**The electron affinity, band gap and ionisation energy of films that contain phosphorus**

For 11 films that contain phosphorus, the electron affinity, band gap and ionisation energy were calculated with revTPSS using VASP, and the results are collected in the following table. Structural relaxation had been carried out with r2SCAN before the properties were calculated.

```
crystal           crystal structure                    film  electron affinity (eV)  band gap (eV)  ionisation energy (eV)
Al5SbAs3P(11-20)                R3m                   6.1 Å                    5.02          0.186                   5.204
Al3In2P5(11-20)                 R3m                   6.0 Å                    4.86          0.676                   5.533
AlInSbP(11-20)                  R3m                   6.4 Å                    4.69          0.448                   5.133
AlSiP3(001)                    Pnma                  12.1 Å                    4.61          0.572                   5.185
Al7As5P2(110)                     –  14 Å, P at the surface                    4.54          0.872                   5.408
Al4SbAsP2(11-20)                R3m                   8.1 Å                    4.24          0.983                   5.222
In3AsP2(010)                   Imm2                  18.9 Å                    4.24          0.772                   5.008
Al2GaAs2P(010)                 Imm2                  11.9 Å                    4.21          1.117                   5.324
In3As2P(100)                  I-4m2                   8.5 Å                    3.93          1.060                   4.992
AlP(10-10)                 wurtzite                  10.0 Å                    3.80          1.902                   5.706
BPS4(100)                       I-4                  13.2 Å                    3.32          2.323                   5.643
```

Of the crystals listed, BPS4(100) has the largest band gap (2.323 eV), while the smallest band gap belongs to Al5SbAs3P(11-20) (0.186 eV). The electron affinity and the band gap broadly move in opposite directions. Where the electron affinity is larger, the band gap is usually smaller. Comparing Al3In2P5(11-20) with AlInSbP(11-20) shows a departure from the tendency: Al3In2P5(11-20) has the larger electron affinity (4.86 eV versus 4.69 eV) but the larger band gap (0.676 eV versus 0.448 eV). Separating the table into the 3 crystals that contain antimony and the rest gives mean values of the band gap of 0.539 eV and 1.162 eV respectively.